## Calculated maximum lasting d-shell moment and maximum instantaneous d-shell moment for crystals that contain tellurium

We calculated maximum lasting d-shell moment and maximum instantaneous d-shell moment for 19 crystals that contain tellurium. The method was PBEsol+DMFT and the program was w2dynamics. The results are collected in the table below. The atomic positions and cell shapes had already been relaxed with r2SCAN. The present calculations start from those structures. The DMFT results are for the paramagnetic state at 600 K.

```
crystal	structure	max. lasting moment of a d shell (μB)	max. instantaneous moment of a d shell (μB)
ScRhTe	half-Heusler	0.000	1.1
ZrRuTe	half-Heusler	0.000	1.4
TiRuTe	half-Heusler	0.033	1.6
PdTe	NiAs type	0.034	0.7
TiAlAgTe4	I-4	0.036	1.5
PdPt3Te3Se5	R3	0.038	0.8
NiTe2	CdI2 type	0.069	1.0
NbTe4	P4/mcc	0.070	1.7
CoTe2	CdI2 type	0.074	1.3
Hf5TiTe6	P-62m	0.101	1.7
TiTe	WC type	0.127	1.7
MgNi2Te3	P6_322	0.233	1.0
AlCo2AgTe4	I-42m	1.091	1.7
CrIn2TeO8	Cmmm	2.032	2.4
FeTe	NiAs type	2.127	2.5
MnCu2GeTe4	I-42m	4.303	4.4
MnCu4HgGe2Te8	Amm2	4.307	4.4
Mn2GaAgTe4	I-42m	4.804	4.8
Mn3TeO6	R-3	4.854	4.9
```

It helps to look at a subset. Among the crystals, 4 contain manganese. Their mean maximum lasting d-shell moment is 4.567 μB, against 0.404 μB for the remaining ones. Sorting the rows by maximum instantaneous d-shell moment reveals a pattern. Crystals whose maximum instantaneous d-shell moment is larger tend to have a maximum lasting d-shell moment that is larger, though not in every case. TiRuTe and MgNi2Te3 go against this tendency. TiRuTe has the larger maximum instantaneous d-shell moment of the two (1.6 μB and 1.0 μB), but its maximum lasting d-shell moment of 0.033 μB is smaller than that of MgNi2Te3, which is 0.233 μB.